The table below lists the change in volume per atom and maximum gap near the Fermi level of 11 germanium-doped crystals, which I calculated with PBEsol in GPAW 26.7.0.

```
crystal     crystal structure                                                                defect  change in volume (%)  max. gap near the Fermi level (eV)
In2O3                    R-3c                                            Ge-doped, cell of 30 atoms                −1.173                                 0.8
Ga2CS                     R3m                                            Ge-doped, cell of 28 atoms                −0.593                                 0.8
In2CdS4                  Ama2                                            Ge-doped, cell of 28 atoms                −0.283                                 0.6
LiBeAs                 P4/nmm                                            Ge-doped, cell of 24 atoms                −0.146                                 0.7
AlIn2AsP2               I-4m2                                            Ge-doped, cell of 30 atoms                 0.133                                 0.7
Al2GaAs3                 P3m1                                            Ge-doped, cell of 24 atoms                 0.262                                 0.9
GaAlAs2                  P3m1  Ge-doped, −0.8% biaxial strain in the (0001) plane, cell of 36 atoms                 0.309                                 0.6
ZrPtSi           half-Heusler                                            Ge-doped, cell of 24 atoms                 0.363                                 1.3
AlGa2As3                I-4m2   Ge-doped, −1.2% biaxial strain in the (001) plane, cell of 30 atoms                 0.789                                 0.6
AlGaAg2Se4                I-4                                            Ge-doped, cell of 32 atoms                 0.892                                 0.3
SrSi6N8                  Imm2                                            Ge-doped, cell of 30 atoms                 6.010                                 1.2
```

Ge-doped ZrPtSi has the largest maximum gap near the Fermi level in the table, at 1.3 eV, and Ge-doped AlGaAg2Se4 the smallest maximum gap near the Fermi level, at 0.3 eV. Change in volume per atom and maximum gap near the Fermi level do not appear to be related in any obvious way here. The 5 crystals that contain aluminium have a mean maximum gap near the Fermi level of 0.6 eV. For the others the mean is 0.9 eV.